This record gives calculated change in volume per atom, gap between filled and empty levels and distance to the site's neighbours for 7 cadmium-doped crystals that contain oxygen. The calculations were run in GPAW with PBEsol.

| crystal | crystal structure | defect | change in volume (%) | gap between filled and empty levels (eV) | mean distance to neighbours (Å) |
|---|---|---|---|---|---|
| TaBO4 | I4_1/amd | Cd-doped, cell of 36 atoms | 4.37 | 0.031 | 2.0586 |
| LaYAl2O6 | R32 | Cd-doped, cell of 40 atoms | 4.07 | 0.000 | 2.1443 |
| CoCO3 | R-3c | Cd-doped, cell of 40 atoms | 3.27 | 0.136 | 2.2435 |
| ZnGeO3 | R-3 | Cd-doped, cell of 40 atoms | 1.90 | 2.185 | 2.1293 |
| ZnSnO3 | R-3 | Cd-doped, cell of 40 atoms | 1.68 | 1.427 | 2.2777 |
| NaScO2 | R-3m | Cd-doped, +4.5% biaxial strain in the (0001) plane, cell of 28 atoms | 1.59 | 0.000 | 2.5595 |
| In2O3 | R-3c | Cd-doped, cell of 30 atoms | 0.57 | 0.000 | 2.2580 |

Of all entries, Cd-doped TaBO4 had the largest change in volume per atom (4.37 %) and Cd-doped In2O3 the smallest (0.57 %). A larger change in volume per atom mostly went together with a smaller distance to the site's neighbours. The trend did not hold for Cd-doped LaYAl2O6 compared with Cd-doped ZnGeO3. Although Cd-doped LaYAl2O6 had the larger change in volume per atom (4.07 % versus 1.90 %), its distance to the site's neighbours (2.1443 Å) was larger than that of Cd-doped ZnGeO3 (2.1293 Å).